# Calculated mean nearest-neighbour distance, minimum direct gap and formation energy of crystals that contain gallium

This report covers 7 crystals that contain gallium. Their mean nearest-neighbour distance, minimum direct gap and formation energy were obtained from PBEsol calculations carried out in SIESTA and are given in the following table. The present calculations do not address whether all of these crystals can be made. Certain of them exist only on paper.

```
crystal    structure  mean nearest-neighbour distance (Å)  minimum direct gap (eV)  formation energy (eV/atom)
AlGaO3           R3m                                 1.89                      2.9                      -2.474
LiGaO2          R-3m                                 2.05                      4.0                      -2.115
Lu2ScGaS6      P-6m2                                 2.50                      0.6                      -1.606
AlGaCu2S4      I-42m                                 2.28                      1.0                      -0.774
AlGaAg2S4      I-42m                                 2.35                      1.1                      -0.634
GaInB2N4        P3m1                                 1.71                      0.6                      -0.415
GaOs2P          P2_1                                 2.35                      0.3                      -0.124
```

The formation energy ranges from -2.474 eV/atom for AlGaO3 to -0.124 eV/atom for GaOs2P. Crystals with a larger minimum direct gap tend to have a lower formation energy, although the relation is not strict. This does not hold for AlGaAg2S4 and Lu2ScGaS6. The minimum direct gap is 1.1 eV for AlGaAg2S4 and 0.6 eV for Lu2ScGaS6, while the formation energy is -0.634 eV/atom and -1.606 eV/atom, so the formation energy of AlGaAg2S4 is higher.